### Crystals that contain chlorine, calculated effective electron mass and minimum direct gap

Calculated values of effective electron mass and minimum direct gap for 9 crystals that contain chlorine follow. Method: MS2. Program: GPAW. The structures used here are those relaxed with r2SCAN.

```
crystal      structure  electron mass (mₑ)  minimum direct gap (eV)
Cs2GeSnCl6          Pm                2.16                      3.7
K2GeSnCl6           Pm                1.74                      3.3
CsClO3             R3m                1.38                      5.9
RbClO3             R3m                1.16                      5.8
Tl2GeSnCl6          Pm                1.09                      3.1
KClO3              R3m                1.06                      5.6
LiScAg2Cl6       Fm-3m                0.39                      2.1
Cs2AgSbCl6       Fm-3m                0.36                      2.5
Cs2SnI4BrCl       I4mm                0.36                      0.9
```

The minimum direct gap mostly follows the effective electron mass, being larger in crystals whose effective electron mass is larger. Cs2GeSnCl6 is an exception: its effective electron mass is larger than that of CsClO3 (2.16 mₑ against 1.38 mₑ), yet its minimum direct gap is smaller (3.7 eV against 5.9 eV). The minimum direct gap rises at every step down the group: KClO3 5.6 eV, RbClO3 5.8 eV, CsClO3 5.9 eV. The minimum direct gap is largest for CsClO3 and smallest for Cs2SnI4BrCl, at 5.9 eV and 0.9 eV.